## Computed mean nearest-neighbour distance and surface energy of films with (110) faces that contain nickel

We calculate the mean nearest-neighbour distance and surface energy of 8 films with (110) faces that contain nickel with PET-OMat-S, using UPET 0.3.1, and collect the results in the table below.

| crystal | crystal structure | film | mean nearest-neighbour distance (Å) | surface energy (J/m²) |
|---|---|---|---|---|
| NiSiGe(110) | half-Heusler | 9.9 Å | 2.370 | 0.9 |
| MnNi2Si(110) | Heusler | 4.0 Å | 2.390 | 1.4 |
| Co2Ni(110) | I4/mmm | 3.4 Å | 2.365 | 2.5 |
| AlNi2Cu(110) | Pmm2 | 6.2 Å | 2.463 | 1.5 |
| Mg4Ni3(110) | C2/m | 11.4 Å | 2.502 | 1.0 |
| ZnNi(110) | P4/mmm | 3.8 Å | 2.463 | 1.5 |
| NiSiAs(110) | half-Heusler | 5.9 Å | 2.374 | 0.7 |
| Al5Ni2IrRu2(110) | P4mm | 6.3 Å | 2.518 | 1.9 |

Al5Ni2IrRu2(110) gives the largest mean nearest-neighbour distance, 2.518 Å. At the other end, Co2Ni(110) gives 2.365 Å. The surface energy does not follow the mean nearest-neighbour distance in any clear way across these crystals.